**Table of formation energy and Poisson's ratio for crystals of space group Pm that contain oxygen**

Below are PBEsol values of formation energy and Poisson's ratio for 12 crystals of space group Pm that contain oxygen, all calculated with VASP.

| crystal | formation energy (eV/atom) | Poisson's ratio |
|---|---|---|
| MgZn2CdO4 | -1.6570 | 0.38 |
| Mg2ZnCdSO3 | -1.7181 | 0.37 |
| Mg2ZnCdO4 | -1.9644 | 0.37 |
| Al2Cu2SO3 | -1.6369 | 0.36 |
| Pb2SeSO6 | -1.2479 | 0.34 |
| ZrHfGeSnO8 | -2.6343 | 0.30 |
| Li6AsPO8 | -2.2362 | 0.27 |
| SiGe2SnO8 | -1.9735 | 0.27 |
| ZnGeO2 | -1.2202 | 0.26 |
| K2Y2S3O | -2.1122 | 0.24 |
| RbNa3Li4O4 | -1.4620 | 0.22 |
| Ta2NbSbO10 | -2.3642 | 0.15 |

Ta2NbSbO10 sits at the bottom of the Poisson's ratio range with 0.15, and MgZn2CdO4 at the top with 0.38. No clear trend connects Poisson's ratio with formation energy in this set.